Computed mean nearest-neighbour distance, ionisation energy, surface energy and minimum direct gap of films with (010) faces

The table below lists the mean nearest-neighbour distance, ionisation energy, surface energy and minimum direct gap of 12 films with (010) faces. All values were calculated with r2SCAN in VASP 6.6.1.

| crystal | crystal structure | film | mean nearest-neighbour distance (Å) | ionisation energy (eV) | surface energy (J/m²) | minimum direct gap (eV) |
|---|---|---|---|---|---|---|
| CaLiN(010) | Pnma | 5.4 Å | 2.0880 | 3.319 | 1.18 | 0.9 |
| Sc5GaN6(010) | C2/m | 14.1 Å | 2.1402 | 3.551 | 2.83 | 1.0 |
| Sc3AlN4(010) | C2/m | 7.7 Å | 2.0405 | 3.563 | 2.88 | 0.9 |
| LaCO(010) | C2/m | 5.9 Å | 1.9467 | 4.463 | 0.92 | 3.2 |
| GaIn2Sb3(010) | Imm2 | 20.3 Å | 2.7266 | 4.616 | 0.48 | 0.5 |
| Na3BiO4(010) | P2/c | 13.4 Å | 2.1827 | 4.979 | 0.71 | 1.5 |
| In3SbAsP(010) | Cm | 8.7 Å | 2.6025 | 5.110 | 0.52 | 1.3 |
| AlIn2As3(010) | Imm2 | 12.6 Å | 2.5209 | 5.198 | 0.60 | 1.3 |
| AlGa2As3(010) | Imm2 | 18.1 Å | 2.4413 | 5.346 | 0.70 | 1.6 |
| Al4GaAsP4(010) | Cm | 3.9 Å | 2.2931 | 6.130 | 0.77 | 2.6 |
| Zr2HfTiO8(010) | Cmmm | 10.3 Å | 1.9882 | 7.053 | 1.14 | 2.1 |
| ZrHfO4(010) | Pc | 15.1 Å | 2.0613 | 7.343 | 2.04 | 4.0 |

The table shows a tendency for the minimum direct gap to increase along with the ionisation energy, such that crystals with a higher ionisation energy mostly have a larger minimum direct gap. One deviation concerns AlIn2As3(010) and LaCO(010). The ionisation energy is higher for AlIn2As3(010), at 5.198 eV against 4.463 eV, but the minimum direct gap of AlIn2As3(010), 1.3 eV, is smaller than that of LaCO(010), 3.2 eV.

Another exception concerns GaIn2Sb3(010), whose ionisation energy of 4.616 eV is higher than the 3.551 eV of Sc5GaN6(010), while its minimum direct gap of 0.5 eV is nonetheless smaller than the 1.0 eV of Sc5GaN6(010). The largest minimum direct gap in the table belongs to ZrHfO4(010), with 4.0 eV. The smallest minimum direct gap is that of GaIn2Sb3(010), with 0.5 eV.